Listed below are 15 sheets that contain tungsten together with their mean nearest-neighbour distance and ionisation energy. Each value is the result of a rev-vdW-DF2 calculation performed in CP2K 2026.2.

| crystal | form | mean nearest-neighbour distance (Å) | ionisation energy (eV) |
|---|---|---|---|
| WMoS4 | 2 layers | 2.4103 | 5.40 |
| W2MoSe2S4 | single layer | 2.4406 | 5.70 |
| WSeS | 3 layers | 2.4597 | 5.15 |
| WMoTe2S2 | single layer | 2.5173 | 5.12 |
| WSe2 | single layer | 2.5513 | 5.23 |
| Cu2WS4 | single layer | 2.2717 | 5.81 |
| WMoSe4 | single layer | 2.5497 | 5.36 |
| WMoSe2S2 | single layer | 2.4567 | 5.62 |
| WMoSe3S | 2 layers | 2.4786 | 4.91 |
| WO2 | single layer | 2.0412 | 6.90 |
| WMoTe3S | single layer | 2.5928 | 4.90 |
| W2SeS3 | 2 layers | 2.4339 | 5.14 |
| W2Te3S | single layer | 2.5795 | 4.78 |
| WTeSe | 4 layers | 2.6292 | 3.56 |
| WTe2 | 4 layers | 2.7576 | 4.67 |

At the two ends of the range in ionisation energy are WTeSe, with 3.56 eV, and WO2, with 6.90 eV. Across the table, the ionisation energy tends to decrease as the mean nearest-neighbour distance increases, though not in every case. The tendency does not hold for WSe2 and WMoSe3S: with 2.5513 Å the mean nearest-neighbour distance of WSe2 is larger than the 2.4786 Å of WMoSe3S, while the ionisation energy of WSe2, 5.23 eV, is higher than that of WMoSe3S, 4.91 eV. Another exception is found for WMoSe4 and W2SeS3. Although WMoSe4 has the larger mean nearest-neighbour distance, at 2.5497 Å against 2.4339 Å, its ionisation energy of 5.36 eV is higher than the 5.14 eV obtained for W2SeS3. Dividing the table into the 5 crystals that contain tellurium and the remainder gives mean ionisation energies of 4.61 eV and 5.52 eV, respectively.